# Films with (11-20) faces: minimum direct gap, electron affinity and surface energy

This table contains minimum direct gap, electron affinity and surface energy of 9 films with (11-20) faces. The values come from PBEsol calculations run in GPAW 26.7.0.

```json
[
  {"crystal": "Ba2CaF6(11-20)", "crystal structure": "P-3m1", "film": "6.3 Å", "minimum direct gap (eV)": 5.40, "electron affinity (eV)": 0.84, "surface energy (J/m²)": 0.432},
  {"crystal": "Na2HCl(11-20)", "crystal structure": "R-3m", "film": "7.4 Å", "minimum direct gap (eV)": 3.35, "electron affinity (eV)": 1.46, "surface energy (J/m²)": 0.320},
  {"crystal": "Y2O3(11-20)", "crystal structure": "P-3m1", "film": "5.5 Å", "minimum direct gap (eV)": 2.34, "electron affinity (eV)": 1.64, "surface energy (J/m²)": 1.639},
  {"crystal": "Zn2PI(11-20)", "crystal structure": "P3m1", "film": "6.0 Å", "minimum direct gap (eV)": 2.11, "electron affinity (eV)": 3.52, "surface energy (J/m²)": 0.360},
  {"crystal": "CdPbSeS(11-20)", "crystal structure": "R3m", "film": "4.2 Å", "minimum direct gap (eV)": 1.64, "electron affinity (eV)": 3.56, "surface energy (J/m²)": 0.278},
  {"crystal": "NaSbTe2(11-20)", "crystal structure": "R-3m", "film": "4.4 Å", "minimum direct gap (eV)": 1.55, "electron affinity (eV)": 3.12, "surface energy (J/m²)": 0.237},
  {"crystal": "InAgSeS(11-20)", "crystal structure": "R3m", "film": "7.7 Å", "minimum direct gap (eV)": 1.08, "electron affinity (eV)": 4.44, "surface energy (J/m²)": 0.248},
  {"crystal": "VAlC2(11-20)", "crystal structure": "R3m", "film": "9.8 Å", "minimum direct gap (eV)": 0.86, "electron affinity (eV)": 3.86, "surface energy (J/m²)": 2.160},
  {"crystal": "GaInBi2(11-20)", "crystal structure": "P3m1", "film": "6.9 Å", "minimum direct gap (eV)": 0.70, "electron affinity (eV)": 4.24, "surface energy (J/m²)": 0.312}
]
```

Minimum direct gap and electron affinity tend to move in opposite directions here. Crystals with a larger minimum direct gap mostly show a smaller electron affinity. Zn2PI(11-20) and NaSbTe2(11-20) do not follow this tendency. Zn2PI(11-20) has the larger minimum direct gap (2.11 eV against 1.55 eV), but its electron affinity is larger (3.52 eV against 3.12 eV).